We calculated the electron affinity and ionisation energy of 16 films with (100) faces with LDA, using VASP 6.6.1. The table collects the results. Before these calculations, the structures had been relaxed with r2SCAN.

| crystal | crystal structure | film | electron affinity (eV) | ionisation energy (eV) |
|---|---|---|---|---|
| MgBi2O6(100) | P4_2/mnm | 4.9 Å | 7.30 | 8.06 |
| HfSnO4(100) | Cmmm | 6.8 Å | 6.25 | 8.00 |
| HfSi4C5(100) | I-4 | 7.1 Å | 5.27 | 5.40 |
| Cd3SeS2(100) | Imm2 | 8.4 Å | 4.68 | 6.11 |
| Sc2GeTe4(100) | I-4m2 | 5.8 Å | 4.50 | 5.24 |
| In3SbAsP(100) | Imm2 | 8.7 Å | 4.35 | 4.88 |
| ZrO2(100) | Pca2_1 | 7.9 Å | 4.14 | 7.61 |
| InI(100) | Cmcm | 9.5 Å | 3.84 | 5.55 |
| ScTaO4(100) | I-4m2 | 3.9 Å | 3.58 | 7.64 |
| ThSeO(100) | P4/nmm | 4.0 Å | 3.58 | 6.26 |
| ZrS2(100) | Pca2_1 | 6.4 Å | 3.51 | 4.66 |
| MgZn2Te3(100) | Imm2 | 4.4 Å | 3.30 | 5.76 |
| SiO2(100) | I4_1/amd | 5.3 Å | 3.06 | 7.11 |
| YClO(100) | P4/nmm | 5.8 Å | 2.56 | 6.27 |
| CaSO4(100) | Cmcm | 10.5 Å | 2.15 | 7.73 |
| YOF(100) | P4/nmm | 3.8 Å | 1.83 | 6.00 |

Knowing the electron affinity of a crystal in this table tells us little about its ionisation energy. ScTaO4(100) and ZrS2(100) have nearly the same electron affinity, 3.58 eV and 3.51 eV, but clearly different ionisation energies: 7.64 eV against 4.66 eV.